# Calculated density of states near the Fermi level and maximum atomic spin moment of point defects in crystals that contain oxygen

For 10 point defects in crystals that contain oxygen, density of states near the Fermi level and maximum atomic spin moment were computed. The method was LDA, and the program was VASP. The table shows the results. Before these calculations, the structures had been relaxed with r2SCAN.

| crystal | crystal structure | defect | DOS within 0.4 eV of the Fermi level (states/eV per atom) | max. spin moment of an atom (μB) |
|---|---|---|---|---|
| FeBO3 | R-3c | 25% Si | 0.625 | 3.87 |
| Ba2IrO4 | I4/mmm | Fe-doped, cell of 35 atoms | 0.479 | 3.61 |
| Sr2FeCuSO3 | P4/nmm | 25% Y | 0.387 | 3.17 |
| ScMnAsO | P4/nmm | Sc interstitial, cell of 33 atoms | 0.547 | 1.89 |
| Mg2VO4 | spinel | 6.25% Cl | 0.380 | 1.63 |
| CaRuPb2O6 | R-3 | Ca-on-Pb antisite, cell of 30 atoms | 0.456 | 1.18 |
| CoPdO2 | R-3m | Co-on-Pd antisite, cell of 28 atoms | 0.569 | 1.13 |
| VO2 | P4_2/mnm | Pb-doped, cell of 24 atoms | 0.584 | 1.05 |
| Sr2AlMoO6 | Fm-3m | Sr vacancy, cell of 39 atoms | 0.332 | 0.07 |
| BaRu2O6 | P-31m | Co-doped, cell of 27 atoms | 0.653 | 0.00 |

No clear link between the density of states near the Fermi level and the maximum atomic spin moment appears here.